Crystals of four elements: band gaps

This table summarises the band gaps of 6 crystals of four elements. The values are not measured but were calculated with HSE03 in VASP 6.6.1. The crystal structures had been relaxed beforehand with PBE. The column of mean atomic mass is obtained from the formula of each crystal rather than from the calculations.

| crystal | structure | band gap (eV) | mean atomic mass (u) |
|---|---|---|---|
| KCuTeN2 | P-4m2 | 0.00 | 52 |
| Li3PSe2S2 | Fmm2 | 2.60 | 34 |
| K3PSe2S2 | Fmm2 | 2.97 | 46 |
| Na3PSe2S2 | Fmm2 | 2.36 | 40 |
| SrLa4HgSe8 | I-4 | 0.97 | 105 |
| Al2In3As4P | Cm | 1.08 | 73 |

Crystals with a larger band gap tend, on the whole, to have a lower mean atomic mass. K3PSe2S2 departs from this tendency. Its band gap is larger than that of Li3PSe2S2 (2.97 eV against 2.60 eV), yet its mean atomic mass is higher (46 u against 34 u). The series Li3PSe2S2 2.60 eV, Na3PSe2S2 2.36 eV, K3PSe2S2 2.97 eV, in which one element descends its group, shows a band gap that changes direction along the way. At the extremes of the table are K3PSe2S2, whose band gap of 2.97 eV is the largest band gap listed, and KCuTeN2, whose band gap of 0.00 eV is the smallest band gap. Of the crystals in the table, 3 contain sulfur. Their mean band gap is 2.64 eV, while that of the remaining crystals is 0.68 eV. It should be borne in mind that such calculations cannot show whether every one of these crystals can be synthesised. Some are known only on paper.